Calculated density of states near the Fermi level, mean nearest-neighbour distance and density for crystals that contain palladium

Using the unnamed code with r2SCAN, we computed the density of states near the Fermi level, mean nearest-neighbour distance and density of 10 crystals that contain palladium. The table gives the values.

```
crystal             DOS within 0.2 eV of the Fermi level (states/eV per atom)  mean nearest-neighbour distance (Å)  density (g/cm³)
Pd4Mo (R-3m)                                                              1.1                                2.740            11.57
MnPd (CsCl type)                                                          0.5                                2.693             8.91
Fe2PdPt5 (I4/mmm)                                                         0.7                                2.746            16.91
Na2PdH2 (I4/mmm)                                                          0.1                                1.957             3.64
Pd2Ir2SiGe (P-6m2)                                                        0.5                                2.524            13.70
Co3PdSi3Ge (Pm)                                                           0.3                                2.292             7.25
AlPd (CsCl type)                                                          0.3                                2.643             7.79
Pd4SiGe (P-6m2)                                                           0.4                                2.552            10.03
CuAgPdSn (Pmmm)                                                           0.3                                2.772            10.14
NiPdSiGe (Pmc2_1)                                                         0.3                                2.361             7.88
```

The density of states near the Fermi level was highest for Pd4Mo (1.1 states/eV per atom) and lowest for Na2PdH2 (0.1 states/eV per atom). Crystals with a higher density of states near the Fermi level mostly had a higher density as well, though not in every case. The trend did not hold for MnPd and CuAgPdSn: MnPd had the higher density of states near the Fermi level (0.5 states/eV per atom, against 0.3 states/eV per atom for CuAgPdSn), but its density, 8.91 g/cm³, was lower than that of CuAgPdSn, 10.14 g/cm³.